What follows is a table of 10 crystals that contain indium. For each, the volume per atom, band gap and effective electron mass come from calculations with HSE06, carried out in the unnamed code.

| crystal | structure | volume per atom (Å³) | band gap (eV) | electron mass (mₑ) |
|---|---|---|---|---|
| ScInB2O6 | R-3 | 10.241 | 6.0 | 0.66 |
| La2ScInO6 | C2/m | 13.646 | 5.7 | 0.96 |
| La2ScInO6 | P2_1/c | 13.627 | 5.2 | 0.55 |
| AlIn2AsP2 | Cm | 24.619 | 1.7 | 0.11 |
| AlInAsP | P3m1 | 24.222 | 1.6 | 0.14 |
| Sc4AlInN6 | Cmmm | 11.081 | 1.4 | 0.31 |
| GaIn2AsP2 | Cm | 24.666 | 1.2 | 0.08 |
| ScIn3C3 | P6_3/mmc | 15.314 | 1.1 | 0.14 |
| YIn3C3 | P6_3/mmc | 16.165 | 1.1 | 0.12 |
| LuIn3C3 | P6_3/mmc | 15.889 | 1.0 | 0.11 |

Of all the crystals in the table, GaIn2AsP2 has the largest volume per atom, at 24.666 Å³, and ScInB2O6 has the smallest, at 10.241 Å³. Crystals with a larger volume per atom tend to have a smaller effective electron mass. One exception is La2ScInO6 (C2/m). Its volume per atom of 13.646 Å³ is larger than the 11.081 Å³ of Sc4AlInN6, but its effective electron mass, at 0.96 mₑ, is larger than that of Sc4AlInN6, at 0.31 mₑ. Another case of this kind involves AlInAsP and LuIn3C3. With a larger volume per atom of 24.222 Å³ against 15.889 Å³ for LuIn3C3, AlInAsP might be expected to follow the tendency, yet its effective electron mass of 0.14 mₑ is larger than the 0.11 mₑ found for LuIn3C3. On average, the volume per atom is 24.502 Å³ for the 3 crystals that contain phosphorus and 13.709 Å³ for the remaining ones. La2ScInO6 (C2/m) and La2ScInO6 (P2_1/c) are a near match in volume per atom (13.646 Å³ and 13.627 Å³) but not in effective electron mass, which is 0.96 mₑ for La2ScInO6 (C2/m) and 0.55 mₑ for La2ScInO6 (P2_1/c).